Below are the calculated mean nearest-neighbour distance and density of 16 crystals of three elements. All values were obtained with optPBE-vdW in VASP 6.6.1.

```
crystal	mean nearest-neighbour distance (Å)	density (g/cm³)
InAgO2 (R-3m)	2.134	6.851
Al5InSb6 (C222)	2.720	4.313
Mg5CdTe6 (P31m)	2.821	3.969
BaZrO3 (cubic perovskite)	2.293	6.049
InCuO2 (R-3m)	1.950	6.085
NiIrSi4 (P4/mmm)	2.403	6.824
CuScO2 (R-3m)	1.925	4.435
VCdO3 (I4/mcm)	2.020	6.379
Al5InAs6 (C222)	2.504	3.927
ZrSnO4 (C2/m)	2.017	5.062
Zr5Se3S (Cm)	2.737	6.079
VMoGe4 (Cmme)	2.682	7.891
AlCuO2 (R-3m)	1.901	4.933
TiMoN2 (R-3m)	2.129	7.164
Ti5Se3S (Cm)	2.557	5.199
KInO2 (R-3m)	2.296	4.390
```

Of the crystals listed, Mg5CdTe6 has the largest mean nearest-neighbour distance (2.821 Å) and AlCuO2 the smallest mean nearest-neighbour distance (1.901 Å). In these data, the density gives no clear indication of the mean nearest-neighbour distance. The density of InCuO2 (6.085 g/cm³) is close to that of Zr5Se3S (6.079 g/cm³), whereas the mean nearest-neighbour distance differs markedly, at 1.950 Å and 2.737 Å.